Computed ionisation energy, electron affinity and minimum direct gap of sheets that contain hafnium

This table lists the ionisation energy, electron affinity and minimum direct gap of 6 sheets that contain hafnium. All values were calculated with HSE03 in VASP 6.6.1. The structures used here come from an earlier relaxation with PBEsol.

```
crystal	ionisation energy (eV)	electron affinity (eV)	minimum direct gap (eV)
ZrHfP2ICl	5.90	4.30	1.67
HfPtSe2S2	5.85	4.82	1.50
HfSeS	6.14	4.89	2.23
Hf2Se3S	6.00	4.96	1.12
ZrHf3Se7S	5.92	4.97	1.00
Hf3SnSe7S	6.11	5.42	1.34
```

The largest minimum direct gap belongs to HfSeS (2.23 eV). The smallest minimum direct gap belongs to ZrHf3Se7S (1.00 eV). Compare the electron affinity with the minimum direct gap. On the whole, a larger electron affinity comes with a smaller minimum direct gap. Take HfSeS and ZrHfP2ICl. The electron affinity of HfSeS is larger, 4.89 eV against 4.30 eV. But its minimum direct gap is larger, 2.23 eV against 1.67 eV.